### Maximum gap near the Fermi level and maximum atomic spin moment for a set of point defects in crystals that contain fluorine

The following 11 point defects in crystals that contain fluorine were calculated with r2SCAN+rVV10, using the unnamed code. For each crystal the table shows the maximum gap near the Fermi level and maximum atomic spin moment.

```
crystal   crystal structure                                                              defect  max. gap near the Fermi level (eV)  max. spin moment of an atom (μB)
Cs2SiF6               Fm-3m                                   Cu interstitial, cell of 37 atoms                                2.06                             0.322
KNiF3      cubic perovskite                                         F vacancy, cell of 39 atoms                                0.61                             1.674
Tl2SiF6               Fm-3m                                        Tl vacancy, cell of 35 atoms                                4.90                             0.378
KMgF3      cubic perovskite                                         F vacancy, cell of 39 atoms                                5.59                             0.020
CrF2                 P2_1/c                    12.5% O, −1.2% biaxial strain in the (100) plane                                0.59                             3.074
MgCrF6                  R-3                                          Fe-doped, cell of 32 atoms                                1.49                             3.533
CaF2               fluorite                                           S-doped, cell of 48 atoms                                5.17                             0.603
Cs2YAgF6              Fm-3m                                          Cd-doped, cell of 40 atoms                                2.63                             0.211
PdAs2F12                P-1                                        As vacancy, cell of 29 atoms                                0.68                             0.933
LaOF                   R-3m                                         F vacancy, cell of 23 atoms                                2.99                             0.044
CuHClF                  R3m  Co-doped, −1% biaxial strain in the (0001) plane, cell of 32 atoms                                0.76                             1.842
```

Of all the crystals listed, Fe-doped MgCrF6 has the largest maximum atomic spin moment, at 3.533 μB. The smallest value belongs to the F vacancy in KMgF3, at 0.020 μB. The maximum gap near the Fermi level and the maximum atomic spin moment tend to move in opposite directions here: a larger maximum gap near the Fermi level usually comes with a smaller maximum atomic spin moment.

The trend does not hold for Fe-doped MgCrF6 and the F vacancy in KNiF3. The maximum gap near the Fermi level is 1.49 eV for Fe-doped MgCrF6 and 0.61 eV for the F vacancy in KNiF3, while the maximum atomic spin moment is 3.533 μB and 1.674 μB respectively, so the maximum atomic spin moment of Fe-doped MgCrF6 is larger. S-doped CaF2 and Cd-doped Cs2YAgF6 do not follow the tendency either. Although the maximum gap near the Fermi level of S-doped CaF2 is larger (5.17 eV versus 2.63 eV), S-doped CaF2 has a maximum atomic spin moment that is larger than that of Cd-doped Cs2YAgF6, 0.603 μB versus 0.211 μB.